For 9 crystals that contain silicon we calculated the shear modulus and density with PBEsol in the unnamed plane-wave code, and the table collects the results.

```
crystal             shear modulus (GPa)  density (g/cm³)
SiGeSn6O16 (Immm)                100.64            6.588
WMo2Si6 (C222)                   159.55            7.578
Ti2Pt2SiGe (P-4m2)                68.89            9.584
SiSn6O8 (F-43m)                   21.29            5.294
SiC (P6_3mc)                     185.72            3.221
Si3SnC2 (Cm)                      75.46            4.194
VW3Si6Ge2 (C2/m)                 163.37            9.347
SiGePb6O2 (P4/mmm)                22.22            9.562
SiGe6O8 (F-43m)                   22.63            4.136
```

Knowing the shear modulus of a crystal here doesn't let you guess its density. There is no clear pattern between them. Take SiGePb6O2 and SiGe6O8, with shear modulus values of 22.22 GPa and 22.63 GPa. Those are nearly the same, but the density comes out as 9.562 g/cm³ for SiGePb6O2 and 4.136 g/cm³ for SiGe6O8.